For 10 crystals of space group Fd-3m, the lattice parameter a and product of resistivity and mean free path given here were obtained from PBEsol calculations carried out with the unnamed plane-wave code. The column of mean atomic masses is taken from the formulas and does not come from the calculations.

| crystal | a (Å) | mean atomic mass (u) | resistivity × mean free path (×10⁻¹⁶ Ω m²) |
|---|---|---|---|
| LiAl | 6.320 | 16.96 | 31.00 |
| ScZn | 6.596 | 55.17 | 12.87 |
| TaW | 6.413 | 182.39 | 6.30 |
| NaPd | 6.539 | 64.70 | 14.84 |
| TiW | 6.308 | 115.85 | 4.46 |
| WMo | 6.286 | 139.90 | 7.54 |
| NaIn | 7.312 | 68.91 | 29.02 |
| VW | 6.121 | 117.39 | 5.82 |
| LiZn | 6.059 | 36.16 | 8.40 |
| ZnCd | 6.610 | 88.89 | 6.28 |

There is a general tendency for the product of resistivity and mean free path to be smaller in crystals whose mean atomic mass is higher. The tendency does not hold for every pair. TaW has the higher mean atomic mass (182.39 u against 115.85 u for TiW), yet its product of resistivity and mean free path of 6.30 ×10⁻¹⁶ Ω m² is larger than that of TiW, at 4.46 ×10⁻¹⁶ Ω m².